Using Quantum ESPRESSO and PBEsol, we calculated the mean nearest-neighbour distance, minimum optical phonon frequency and maximum zone-centre phonon frequency without LO shift of 10 crystals of space group R-3m, and the table that follows lists them for each crystal.

```
crystal     mean nearest-neighbour distance (Å)  min. optical phonon at Γ (cm⁻¹)  max. phonon at Γ, no LO shift (cm⁻¹)
B                                         1.721                            489.1                                1180.1
YCuO2                                     1.919                            123.6                                 678.2
Sc2Al2InN5                                2.147                            109.9                                 710.9
MgGeO2                                    2.192                           -100.5                                 485.5
KScO2                                     2.276                            127.1                                 523.1
CaHfN2                                    2.287                            144.1                                 618.6
NaAs3                                     2.447                            -86.5                                 339.9
MgSiAs2                                   2.598                            117.4                                 255.6
LiYSe2                                    2.802                            130.2                                 268.3
K4CdP2                                    2.884                             52.1                                 347.1
```

There is a general tendency in the table for the maximum zone-centre phonon frequency without LO shift to decrease as the mean nearest-neighbour distance increases. Not every pair follows the trend. Compare CaHfN2 and MgGeO2: the mean nearest-neighbour distance is 2.287 Å for CaHfN2 and 2.192 Å for MgGeO2, while the maximum zone-centre phonon frequency without LO shift is 618.6 cm⁻¹ and 485.5 cm⁻¹, so here the maximum zone-centre phonon frequency without LO shift is higher for the crystal whose mean nearest-neighbour distance is larger. The mean nearest-neighbour distance is largest for K4CdP2, at 2.884 Å, and smallest for B, at 1.721 Å. The phonon table follows the common convention of printing imaginary frequencies as negative numbers. A structure with one or more of them is not stable in the form that was calculated.